### Table of minimum optical phonon frequency, elastic constant C33 and volume per atom: crystals of four elements

Values: minimum optical phonon frequency, elastic constant C33 and volume per atom of 12 crystals of four elements, obtained from SevenNet-l3i5 calculations run in SevenNet 0.13.0. The mean atomic mass is not a calculated result but follows from the formula.

```
crystal,structure,mean atomic mass (u),min. optical phonon at Γ (cm⁻¹),C33 (GPa),volume per atom (Å³)
Mg2HgTe2Se,P3m1,97.23,26.24,63.3,32.81
AlAgTeS,R3m,73.63,41.87,88.4,21.27
CsLaIrO4,I4mm,75.43,41.31,260.9,15.49
In3Ni2Cu3Pd4,P3m1,89.85,21.09,214.8,15.15
Ba2GePbO6,P4/mmm,65.05,-230.03,205.9,14.67
Ba2ScTaO6,P4/mmm,59.66,-122.26,220.1,14.46
HfTiPb2O6,R3m,73.68,-52.21,183.8,13.66
KNb2BiO6,P4/mmm,52.99,-93.94,303.2,13.58
Ti3Al2Mo3C4,P3m1,44.45,48.61,291.8,12.58
La2AlRuO6,R-3,50.19,54.56,222.0,11.98
ScTaSi2O8,I-4m2,34.17,137.33,472.6,10.65
BaHfAl2O6,P4/mmm,46.58,-202.87,351.6,10.63
```

The volume per atom mostly falls as the elastic constant C33 rises: a higher elastic constant C33 tends to come with a smaller volume per atom. CsLaIrO4 goes against this: its elastic constant C33 is higher than that of HfTiPb2O6 (260.9 GPa against 183.8 GPa), yet its volume per atom is larger (15.49 Å³ against 13.66 Å³). The 8 crystals that contain oxygen average 277.5 GPa in elastic constant C33, the others 164.6 GPa. The elastic constant C33 is highest for ScTaSi2O8, at 472.6 GPa, and lowest for Mg2HgTe2Se, at 63.3 GPa. Any negative phonon frequency in the table is an imaginary one, and its presence means that this form of the structure is not stable.